# Results for point defects in crystals that contain tellurium: distance to the site's neighbours and change in volume per atom

We calculated distance to the site's neighbours and change in volume per atom for 9 point defects in crystals that contain tellurium. The runs used vdW-DF-C09 in SIESTA. Results are in the table.

```
crystal     crystal structure                      defect  mean distance to neighbours (Å)  change in volume (%)
Mo2TeSeS2                P3m1   I-doped, cell of 24 atoms                             2.79                -0.245
W2TeSe2S                 P3m1                      25% Br                             2.73                 0.878
Mo2TeSe2S                P3m1                      25% Br                             2.71                 1.163
InTe                   I4/mcm  Al-doped, cell of 32 atoms                             2.69                -0.655
W4Te3Se2S3                 Pm                    12.5% Sb                             2.88                 2.800
Tl2CdGeTe4              I-42m                    12.5% Pb                             3.50                -1.508
SbTe                    P-3m1                    4.17% As                             3.02                -0.609
Sn2TeSeS2                P3m1  In-doped, cell of 24 atoms                             2.72                -1.005
NbWTeSe3                   Pm                     16.7% P                             2.46                -1.084
```

No clear link between the change in volume per atom and the distance to the site's neighbours appears in these results. The distance to the site's neighbours of Tl2CdGeTe4 with 12.5% Pb is the largest in the set (3.50 Å). The distance to the site's neighbours of NbWTeSe3 with 16.7% P is the smallest (2.46 Å). Grouped by whether they contain selenium: mean distance to the site's neighbours is 2.71 Å for the 6 that do and 3.07 Å for those that do not.